**Effective hole mass, effective electron mass and band gap calculated for crystals that contain indium**

We calculated the effective hole mass, effective electron mass and band gap of 9 crystals that contain indium with LAK, using VASP, and collect the results in the table below. The structures entering the calculations were taken from an earlier relaxation with r2SCAN. The column for the mean atomic mass contains values derived from the chemical formulae, not from the calculations.

```
crystal     structure  mean atomic mass (u)  hole mass (mₑ)  electron mass (mₑ)  band gap (eV)
AlGaIn2Sb4         Cm                 101.7             0.1                0.05            0.5
Ga5InSb5As         Cm                  95.6             0.1                0.03            0.4
In8As5P3           Pm                  86.6             0.2                0.06            0.9
AlGaIn2P4         R3m                  56.3             0.3                0.18            1.7
AlGaIn4N6          Cm                  53.3             0.4                0.13            1.1
AlIn2AsN4         I-4                  48.4             1.5                0.62            0.6
Sc4InN5          I4/m                  36.5             0.5                0.52            1.5
Al5InP6          P3m1                  36.3             0.5                0.38            2.0
Sc3Al2InN6         P1                  32.3             0.6                0.55            2.1
```

- For the 4 crystals that contain nitrogen, we obtain a mean effective hole mass of 0.8 mₑ, while the rest average 0.2 mₑ.
- The effective electron mass and the effective hole mass are positively correlated: where the effective electron mass is larger, the effective hole mass is usually larger too.
- For AlGaIn2P4 and AlGaIn4N6 the trend is reversed: AlGaIn2P4 has the larger effective electron mass of the two (0.18 mₑ against 0.13 mₑ), while its effective hole mass is smaller (0.3 mₑ against 0.4 mₑ).